# Calculated basal-plane product of resistivity and mean free path, density and basal-plane Drude plasma energy of crystals that contain platinum

This table collects calculated basal-plane product of resistivity and mean free path, density and basal-plane Drude plasma energy for 11 crystals that contain platinum, obtained with PBEsol as implemented in Quantum ESPRESSO. The mean atomic mass is not a result of the calculations but follows directly from the formula.

```
crystal	structure	basal-plane product of resistivity and mean free path (×10⁻¹⁶ Ω m²)	density (g/cm³)	basal-plane Drude plasma energy (eV)	mean atomic mass (u)
PtRh	I4_1/amd	3.630	17.359	8.42	149
PdPt3	P4/mmm	3.914	19.340	7.95	173
PdPt	R-3m	4.120	16.990	7.86	151
CuPtIrRu	P3m1	5.251	16.798	6.93	138
Fe2NiPt	I4/mmm	7.715	12.509	6.02	91
AlPt	I4_1/amd	12.181	12.847	6.59	111
ZnPt	P4/mmm	12.810	15.554	6.71	130
Al3NiPt	P3m1	13.420	7.549	5.77	67
AlCuPt2	I-4m2	15.277	14.431	4.80	120
PdPtGe	I-4m2	17.544	12.771	5.56	125
Pt2SiGe	P4mm	21.721	13.595	4.65	123
```

Across the table, basal-plane Drude plasma energy and basal-plane product of resistivity and mean free path tend to move in opposite directions: where the basal-plane Drude plasma energy is higher, the basal-plane product of resistivity and mean free path is mostly smaller. Compared with Fe2NiPt, ZnPt has the higher basal-plane Drude plasma energy (6.71 eV against 6.02 eV), but its basal-plane product of resistivity and mean free path, 12.810 ×10⁻¹⁶ Ω m², is larger than the 7.715 ×10⁻¹⁶ Ω m² of Fe2NiPt. Of all entries, PtRh has the highest basal-plane Drude plasma energy (8.42 eV) and Pt2SiGe the lowest (4.65 eV).